I computed the maximum atomic spin moment and mean nearest-neighbour distance for 10 crystals of space group Fmmm with PBE, using VASP, and collect the results in the following table.

<table>
<tr><th>crystal</th><th>max. spin moment of an atom (μB)</th><th>mean nearest-neighbour distance (Å)</th></tr>
<tr><td>FeNiB</td><td>1.8</td><td>2.134</td></tr>
<tr><td>FeWB</td><td>1.9</td><td>2.294</td></tr>
<tr><td>FeSb2</td><td>2.2</td><td>2.820</td></tr>
<tr><td>Co</td><td>1.5</td><td>2.392</td></tr>
<tr><td>Fe4Co</td><td>2.5</td><td>2.454</td></tr>
<tr><td>CrFeB</td><td>1.1</td><td>2.145</td></tr>
<tr><td>BaCo2CO</td><td>0.1</td><td>2.063</td></tr>
<tr><td>NbFeB</td><td>1.8</td><td>2.308</td></tr>
<tr><td>FeCoB</td><td>1.9</td><td>2.131</td></tr>
<tr><td>FePd2Pt</td><td>3.2</td><td>2.714</td></tr>
</table>

- The mean nearest-neighbour distance is largest for FeSb2, with 2.820 Å, and smallest for BaCo2CO, with 2.063 Å.
- In most cases, the crystal with the larger maximum atomic spin moment also has the larger mean nearest-neighbour distance.
- Not every pair follows this. For FeCoB the maximum atomic spin moment is 1.9 μB and for Co it is 1.5 μB, so FeCoB has the larger maximum atomic spin moment, yet the mean nearest-neighbour distance of FeCoB, 2.131 Å, is smaller than that of Co, 2.392 Å.